Calculated values of the transverse speed of sound, elastic constant C33 and density are presented for 7 crystals that contain tantalum. The calculations were carried out with GPAW at the r2SCAN level. Values of the mean atomic mass are derived from the formula rather than from the calculations.

| crystal | transverse speed of sound (km/s) | C33 (GPa) | mean atomic mass (u) | density (g/cm³) |
|---|---|---|---|---|
| TaTe4 (P4/mcc) | 1.768 | 101.5 | 138.27 | 7.6 |
| TaSe4 (P4/mcc) | 2.342 | 145.9 | 99.37 | 7.2 |
| HfTaGe2 (P4/mmm) | 2.485 | 344.0 | 126.17 | 11.1 |
| HfTaSi2 (P4/mmm) | 2.635 | 348.2 | 103.90 | 9.6 |
| TaAs (I4_1md) | 2.863 | 257.2 | 127.94 | 12.2 |
| TaS (I4_1md) | 2.972 | 296.6 | 106.50 | 11.5 |
| TaP (WC type) | 3.434 | 443.3 | 105.96 | 11.1 |

A higher density is, for the most part, accompanied by a higher transverse speed of sound. Comparing TaAs with TaP illustrates a departure from the trend. With a density of 12.2 g/cm³ against 11.1 g/cm³, TaAs might be expected to follow the pattern, yet its transverse speed of sound of 2.863 km/s is lower than the 3.434 km/s found for TaP. Values of the transverse speed of sound range from 1.768 km/s for TaTe4 to 3.434 km/s for TaP.